This entry covers 12 crystals of four elements. Their minimum direct gaps come from vdW-DF-C09 calculations run in SIESTA. The structures used here come from an earlier relaxation with PBE. Keep in mind that the mean atomic mass comes straight from the formula, not from the calculations.

```
crystal	structure	minimum direct gap (eV)	mean atomic mass (u)
LaAl2BO6	R32	2.98	29.97
ScAlCu2O4	P-3m1	2.29	32.88
LaSc2BO6	R32	3.53	33.56
AlGaCu2O4	P-3m1	1.92	35.97
Ba2CaTi3O9	P4/mmm	2.02	40.16
LaYSc2O6	R32	3.93	41.37
AlGaIn2O6	P-6m2	1.78	42.23
LaIn2BO6	R32	1.07	47.54
KAg2AsO4	I-42m	0.97	49.22
LaAl2BiO6	P-3m1	2.40	49.78
Ba3CaNb2O9	P6_3/mmc	3.09	52.12
La3BiCl4O4	I4mm	3.90	69.29
```

LaYSc2O6 has the largest minimum direct gap in the table, at 3.93 eV, and KAg2AsO4 the smallest, at 0.97 eV. The mean atomic mass and the minimum direct gap vary largely independently of each other across the table. For the 3 crystals that contain scandium, the mean minimum direct gap is 3.25 eV, while the other crystals average 2.24 eV. Take KAg2AsO4 and LaAl2BiO6: their mean atomic mass hardly differs (49.22 u versus 49.78 u), yet their minimum direct gap is 0.97 eV and 2.40 eV.